Crystals that contain silver compared by density and band gap

The table below lists the density and band gap of 7 crystals that contain silver, calculated with HSE12 in the unnamed code. We should keep in mind that such calculations say nothing about whether every one of these crystals can be made. Some of them are known only on paper.

| crystal | structure | density (g/cm³) | band gap (eV) |
|---|---|---|---|
| AgPt | P4/nmm | 15.54 | 0.00 |
| Ag5Sn | R32 | 9.82 | 0.00 |
| TiCu4Ag | F-43m | 8.43 | 0.00 |
| TiAlAg2 | P4/mmm | 7.16 | 0.00 |
| CuAgHgSiTe4 | I-4 | 6.35 | 1.00 |
| CuAgHgSnSe4 | I-4 | 6.34 | 0.67 |
| Ag2HgSiTe4 | I-42m | 6.28 | 0.95 |

On the whole, crystals with a larger band gap tend to have a lower density, although the trend is not without exceptions. CuAgHgSiTe4 is one case that doesn't fit. Its band gap of 1.00 eV is larger than the 0.67 eV of CuAgHgSnSe4. Its density of 6.35 g/cm³ is higher than the 6.34 g/cm³ of CuAgHgSnSe4. The density is highest for AgPt, where it reaches 15.54 g/cm³, and lowest for Ag2HgSiTe4, where it comes to 6.28 g/cm³. Averaging over the 3 crystals that contain mercury, we obtain a density of 6.32 g/cm³, whereas the rest of the table gives 10.24 g/cm³.